This table reports calculated band gaps for 6 crystals with the fluorite structure. The calculations used HSE06 in the unnamed plane-wave code. Unlike the other quantities, the mean atomic mass is obtained from the formula rather than from the calculations.

| crystal | band gap (eV) | mean atomic mass (u) |
|---|---|---|
| CaF2 | 9.4 | 26 |
| SrF2 | 9.0 | 42 |
| SrCl2 | 6.6 | 53 |
| PbF2 | 5.8 | 82 |
| HfO2 | 5.4 | 70 |
| HgF2 | 2.9 | 80 |

The band gap of CaF2, 9.4 eV, is the largest band gap in the set. At the other end lies HgF2, with 2.9 eV. Crystals with a larger band gap tend to have a lower mean atomic mass. PbF2 and HfO2 depart from this tendency. PbF2 has the larger band gap (5.8 eV against 5.4 eV), yet its mean atomic mass (82 u) is higher than that of HfO2 (70 u).